The table below lists the band gaps of 10 crystals that contain titanium, as I calculated them with HSE06 in Quantum ESPRESSO 7.5. Before the calculations, the crystal structures had been relaxed with PBEsol. I did not calculate the mean atomic mass. It follows directly from the formula of each crystal.

```
crystal     structure  band gap (eV)  mean atomic mass (u)
Ba2HfTiO6       Fm-3m           3.97                  59.7
BaSrHfTiO6      F-43m           4.05                  54.7
HfTiO4         I4_1md           3.96                  48.4
La4Ti3O12         R-3           4.53                  46.9
BaSrTi2O6        Imm2           3.47                  41.7
Sr2ZrTiO6       Fm-3m           4.02                  41.0
KLaTi2O6        Fm-3m           3.27                  37.0
BaCaTi2O6        Imm2           3.80                  36.9
SrTiO3         I4/mcm           3.43                  36.7
TiSi2C3          P3m1           2.07                  23.3
```

Crystals with a higher mean atomic mass mostly have a larger band gap as well. One deviation concerns Ba2HfTiO6 and La4Ti3O12: with 59.7 u against 46.9 u, Ba2HfTiO6 has the higher mean atomic mass, yet its band gap, 3.97 eV, is smaller than the 4.53 eV of La4Ti3O12. Of the crystals listed, La4Ti3O12 has the largest band gap (4.53 eV) and TiSi2C3 the smallest band gap (2.07 eV).